For 13 point defects in crystals that contain arsenic, maximum shift of a host atom and defect formation energy were computed with UPET at the PET-OMat-S+D3(BJ) level and are collected below.

```
crystal      crystal structure                                                                     defect  max. shift of a host atom (Å)  defect formation energy (eV)
Li4Zn4As3P               P-43m                                        Li-on-Zn antisite, cell of 24 atoms                          0.052                        -0.265
LiMgAs            half-Heusler                                        Li-on-Mg antisite, cell of 48 atoms                          0.100                         0.535
KHgAs                 P6_3/mmc                                           H interstitial, cell of 25 atoms                          0.166                         0.332
Ga2AsP                     R3m                                          Ga interstitial, cell of 29 atoms                          0.179                         2.801
Al4SbAs2P                 Pmm2                                         P-on-Sb antisite, cell of 32 atoms                          0.214                        -1.020
SrMg2As2                 P-3m1  Sr interstitial, −3% biaxial strain in the (0001) plane, cell of 31 atoms                          0.262                         2.317
Ga5InSbAs5                P3m1                          Sb-on-Ga antisite (site 5 of 5), cell of 36 atoms                          0.311                         1.874
Ga2AsN                   P-4m2                                        Ga-on-As antisite, cell of 32 atoms                          0.324                         0.971
Cd2AsI                     R3m                                         As-on-I antisite, cell of 28 atoms                          0.569                         1.772
BAs                zinc blende                                          As interstitial, cell of 55 atoms                          0.637                         8.509
Al3In2SbAs4                R3m                                 Al vacancy (site 1 of 3), cell of 29 atoms                          0.869                         3.461
GaInSbAs                  Pmm2                                          As interstitial, cell of 33 atoms                          1.279                         1.776
AlAs               zinc blende                                          As interstitial, cell of 55 atoms                          1.870                         4.328
```

Where the maximum shift of a host atom is larger, the defect formation energy is usually higher too. This does not hold for the Ga-on-As antisite in Ga2AsN and the Ga interstitial in Ga2AsP: the Ga-on-As antisite in Ga2AsN has the larger maximum shift of a host atom (0.324 Å against 0.179 Å), but its defect formation energy is lower (0.971 eV against 2.801 eV). Among all entries, the As interstitial in AlAs has the largest maximum shift of a host atom at 1.870 Å, while the Li-on-Zn antisite in Li4Zn4As3P has the smallest at 0.052 Å. On average, maximum shift of a host atom is 0.984 Å for the 3 crystals that contain aluminium and 0.388 Å for the rest.

All defects are neutral, and their energies refer to atoms exchanged with the pure elements.